Effective electron masses in crystals that contain titanium, computed values

Here you find calculated effective electron masses for 11 crystals that contain titanium. The method is r2SCAN, and the program is VASP 6.6.1. The crystal structures were relaxed beforehand with another method, LDA. The mean atomic mass does not come from the calculations. You can get it from the formula alone.

| crystal | electron mass (mₑ) | mean atomic mass (u) |
|---|---|---|
| TiSnPb2O6 (P4/mmm) | 0.29 | 67.70 |
| Ba2TiPbO6 (Amm2) | 0.44 | 62.57 |
| Sr2HfTiO6 (P4/m) | 0.68 | 49.76 |
| Hf4TiSi2SnO16 (P-4m2) | 0.76 | 49.70 |
| ZrTiCd2S2O4 (I4mm) | 0.38 | 49.20 |
| BaSrTi2O6 (P4/mmm) | 0.59 | 41.67 |
| Mg2TiSn3O10 (Cm) | 0.56 | 38.29 |
| KLaTi2O6 (P4/mmm) | 0.64 | 36.97 |
| BaTiV2O8 (I-4m2) | 1.19 | 34.59 |
| MgTiSnO5 (Cmc2_1) | 1.45 | 33.86 |
| Mg2TiO4 (P4_122) | 3.40 | 22.92 |

Compare the effective electron mass and mean atomic mass columns. Mostly, where the effective electron mass is larger, the mean atomic mass is lower. Compare Sr2HfTiO6 (effective electron mass 0.68 mₑ, mean atomic mass 49.76 u) with Mg2TiSn3O10 (effective electron mass 0.56 mₑ, mean atomic mass 38.29 u). Sr2HfTiO6 has the larger effective electron mass, yet the higher mean atomic mass. Take the 3 crystals that contain magnesium. On average, their effective electron mass is 1.80 mₑ. The other crystals average 0.62 mₑ.